We ran PET-MAD-S 1.6 calculations in UPET 0.3.1 for 16 crystals that contain tungsten. The table shows the resulting maximum zone-centre phonon frequency without LO shift and density. Mean atomic masses were not calculated. They were taken from the formulas.

| crystal | max. phonon at Γ, no LO shift (cm⁻¹) | mean atomic mass (u) | density (g/cm³) |
|---|---|---|---|
| Ga3W (I4/mmm) | 213 | 98.25 | 10.9 |
| Ta2NbWS8 (P-1) | 445 | 74.59 | 6.5 |
| ZrTi2WGe4 (I-4m2) | 313 | 82.66 | 7.8 |
| WSnO5 (Pmn2_1) | 965 | 54.65 | 6.5 |
| WMoSi2Ge2 (Amm2) | 364 | 80.20 | 9.4 |
| W2Mo (Fmmm) | 200 | 154.54 | 16.1 |
| NbVWO8 (Cm) | 964 | 41.43 | 5.1 |
| W2Mo (I4/mmm) | 234 | 154.54 | 16.2 |
| ZrTiW2N2 (Amm2) | 739 | 89.13 | 11.3 |
| W3SeO12 (Pmm2) | 1038 | 51.40 | 6.3 |
| WMoO6 (P2_1/m) | 1009 | 46.97 | 5.5 |
| V3WAs4 (P-3m1) | 345 | 79.54 | 8.7 |
| VWPC (R3m) | 654 | 69.44 | 9.6 |
| W2SiC (P-6m2) | 620 | 101.94 | 13.5 |
| WMoSi4 (C2/m) | 435 | 65.36 | 8.2 |
| TiRuWC (P-6m2) | 667 | 86.20 | 11.3 |

Crystals with a higher maximum zone-centre phonon frequency without LO shift mostly have a lower mean atomic mass. ZrTiW2N2 and WMoSi4 go against this tendency. ZrTiW2N2 has the higher maximum zone-centre phonon frequency without LO shift (739 cm⁻¹ against 435 cm⁻¹), but its mean atomic mass is higher (89.13 u against 65.36 u). Among the entries, 4 contain oxygen. Their maximum zone-centre phonon frequency without LO shift averages 994 cm⁻¹, while the other crystals average 436 cm⁻¹.